### Point defects in crystals that contain oxygen: change in volume per atom and gap between filled and empty levels

This table gives calculated values of the change in volume per atom and gap between filled and empty levels for 15 point defects in crystals that contain oxygen, with every calculation done in the unnamed plane-wave code at the r2SCAN0 level.

| crystal | crystal structure | defect | change in volume (%) | gap between filled and empty levels (eV) |
|---|---|---|---|---|
| WO3 | P4/ncc | Rh-doped, cell of 32 atoms | -0.9 | 1.5 |
| LaGaS2O | Pbcm | P-doped, cell of 40 atoms | 3.6 | 2.0 |
| Ba3V2O8 | R-3m | 12.5% P | 15.9 | 2.1 |
| ZrSiO4 | I4_1/amd | H-doped, cell of 36 atoms | 0.9 | 2.2 |
| PbTiO3 | P4mm | Si-doped, cell of 40 atoms | 0.9 | 2.4 |
| Sc2O3 | C2/m | P-doped, cell of 45 atoms | 3.0 | 2.5 |
| Ta2VO6 | P4_2/mnm | Nb-doped, cell of 36 atoms | -0.1 | 2.5 |
| GeO2 | P4_2/mnm | Rh-doped, cell of 48 atoms | 0.8 | 3.0 |
| AlAgO2 | Pna2_1 | Ga-doped, cell of 32 atoms | 0.8 | 3.4 |
| Ca2PtO4 | Pbam | N-doped, cell of 28 atoms | 0.4 | 3.6 |
| Na3InP2O8 | C2/m | Ge-doped, cell of 56 atoms | 1.6 | 3.7 |
| Ag3SO4F | P-43m | Na-doped, cell of 36 atoms | -0.8 | 3.8 |
| NbGaO4 | C2/m | S-doped, cell of 36 atoms | 3.3 | 4.9 |
| Bi2SiO5 | Cmc2_1 | Ge-doped, cell of 32 atoms | 1.7 | 5.1 |
| Ba3SrTa2O9 | P6_3/m | S-doped, cell of 30 atoms | 1.8 | 5.2 |

The two ends of the range of gap between filled and empty levels are S-doped Ba3SrTa2O9, with the largest gap between filled and empty levels of 5.2 eV, and Rh-doped WO3, with the smallest gap between filled and empty levels of 1.5 eV. Knowing the gap between filled and empty levels of a crystal in this table does not give a clear indication of its change in volume per atom.